This table gives calculated band gap and mean nearest-neighbour distance for 10 crystals that contain cadmium. The method is PBE, and the program is the unnamed code.

| crystal | structure | band gap (eV) | mean nearest-neighbour distance (Å) |
|---|---|---|---|
| In2Tl2CdAs4Se | R3m | 0.0 | 2.694 |
| CdCu2SnS4 | I-42m | 0.0 | 2.377 |
| ZnCd3O4 | C2/m | 0.0 | 2.270 |
| CdHg4TeSe4 | Imm2 | 0.0 | 2.726 |
| MnCdTe2 | Pmmm | 0.0 | 2.979 |
| Cd3HgO4 | C2/m | 0.4 | 2.177 |
| ZnCdSnO4 | Pmma | 0.4 | 2.057 |
| Mg3ZnCd2Hg2Se8 | Cm | 0.8 | 2.585 |
| Cd3SeS2 | I-4m2 | 0.8 | 2.591 |
| MgCd2Se2S | I-4m2 | 1.3 | 2.587 |

MnCdTe2 has the largest mean nearest-neighbour distance in the table, 2.979 Å, and ZnCdSnO4 has the smallest, at 2.057 Å. For these crystals, the mean nearest-neighbour distance and the band gap appear unrelated. As a rule, PBE gives band gaps below the measured ones.